# Density of states near the Fermi level and defect formation energy of point defects in crystals that contain germanium

We calculated the density of states near the Fermi level and defect formation energy of 10 point defects in crystals that contain germanium. The method was r2SCAN, and the runs were done in VASP 6.6.1.

| crystal | crystal structure | defect | DOS within 0.4 eV of the Fermi level (states/eV per atom) | defect formation energy (eV) |
|---|---|---|---|---|
| SiGe5Sn2 | R3m | Ge-on-Sn antisite (next to 4 Ge), cell of 32 atoms | 0.058 | -0.132 |
| SiGe5Sn6 | Cm | Ge vacancy (site 4 of 5), cell of 23 atoms | 0.182 | 2.541 |
| BaAlGe | P-6m2 | Ge vacancy, cell of 23 atoms | 0.563 | 2.646 |
| SiGeSn2 | P3m1 | Sn vacancy (site 3 of 4), cell of 31 atoms | 0.224 | 3.049 |
| GeSn | P3m1 | Sn-on-Ge antisite (site 1 of 3), cell of 24 atoms | 0.119 | -0.070 |
| Si9GeC2 | Cm | C vacancy (site 1 of 2), cell of 23 atoms | 0.123 | 0.744 |
| Si2Ge5Sn | P3m1 | Sn-on-Ge antisite (next to 4 Si), cell of 32 atoms | 0.062 | 0.350 |
| V2Mo8Si3Ge3 | C2 | Mo vacancy (13-fold site), cell of 31 atoms | 0.613 | 1.612 |
| W3Si5Ge | Fmm2 | O interstitial, cell of 28 atoms | 0.167 | 1.736 |
| W2MoSi5Ge | Cm | Si vacancy (next to 1 Ge, 1 Mo, 4 Si and 4 W), cell of 26 atoms | 0.348 | 2.653 |

In the table, the Sn vacancy in SiGeSn2 has the highest defect formation energy. That value is 3.049 eV. At the other end sits the Ge-on-Sn antisite in SiGe5Sn2, with -0.132 eV. The defect formation energy and the density of states near the Fermi level tend to move together. A higher defect formation energy usually comes with a higher density of states near the Fermi level. There can be exceptions. The Sn vacancy in SiGeSn2 and the Mo vacancy in V2Mo8Si3Ge3 break the pattern. The defect formation energy of the Sn vacancy in SiGeSn2 is higher: 3.049 eV against 1.612 eV. But its density of states near the Fermi level is lower: 0.224 states/eV per atom against 0.613 states/eV per atom. Each defect is neutral. The energy is for atoms swapped with the pure elements.